# Calculated elastic constant C13, elastic constant C44, longitudinal speed of sound and Poisson's ratio of crystals that contain indium

This section reports the elastic constant C13, elastic constant C44, longitudinal speed of sound and Poisson's ratio of 12 crystals that contain indium. The values were computed at the MACE-MPA-0 level using MACE.

```
crystal	C13 (GPa)	C44 (GPa)	longitudinal speed of sound (km/s)	Poisson's ratio
GaInBi2 (P3m1)	24	10.40	2.665	0.3473
AlIn4Sb2As3 (R3m)	29	17.27	3.834	0.3171
AlInP2 (P3m1)	44	30.89	5.915	0.3043
Sr2InPO6 (P4/mmm)	59	62.88	6.368	0.2380
ScInCdO4 (R3m)	81	25.29	5.575	0.3745
Zr2InSi (P6_3/mmc)	82	78.62	5.040	0.3063
In5BN6 (R3)	82	50.39	5.311	0.3092
LuGaIn2O6 (P-6m2)	97	64.64	5.633	0.3373
AlIn3N4 (R-3m)	101	99.61	6.552	0.2786
In2O3 (R-3c)	102	60.37	5.801	0.3202
Hf2InN (P6_3/mmc)	120	85.53	4.646	0.2812
AlInB2N4 (P-4m2)	163	111.97	8.604	0.2873
```

The Poisson's ratio ranges from 0.2380 for Sr2InPO6 to 0.3745 for ScInCdO4. In general, the elastic constant C44 falls as the Poisson's ratio rises, though not in every case. The tendency does not hold for LuGaIn2O6 and AlInP2. Of the two, LuGaIn2O6 has the higher Poisson's ratio, at 0.3373 compared with 0.3043. Its elastic constant C44, however, is higher: 64.64 GPa compared with 30.89 GPa. With Poisson's ratios of 0.3043 and 0.3063, AlInP2 and Zr2InSi are close in Poisson's ratio. In elastic constant C44 they are far apart, at 30.89 GPa and 78.62 GPa.